Lattice parameters c for crystals of space group R3c that contain oxygen

This table collects calculated lattice parameters c for 9 crystals of space group R3c that contain oxygen, obtained with PET-OMat-S as implemented in UPET. From the formula alone follows the mean atomic mass, so this column is not a calculated result.

```
crystal   c (Å)  mean atomic mass (u)
MgHfO3   14.313                    50
GaFeO3   13.783                    35
TaHO3    14.212                    46
GaBiO3   13.959                    65
VFeO3    13.727                    31
VCrO3    13.902                    30
SnPbO3   14.321                    75
TiIrO3   15.313                    58
TiFeO3   13.950                    30
```

The lattice parameter c ranges from 13.727 Å for VFeO3 to 15.313 Å for TiIrO3. Crystals with a larger lattice parameter c mostly have a higher mean atomic mass as well. One case against the tendency: MgHfO3, with a larger lattice parameter c than GaBiO3 (14.313 Å against 13.959 Å), has a mean atomic mass of 50 u, which is lower than the 65 u of GaBiO3. A close match in lattice parameter c does not mean a close match in mean atomic mass: GaBiO3 and TiFeO3 have 13.959 Å and 13.950 Å, but 65 u and 30 u.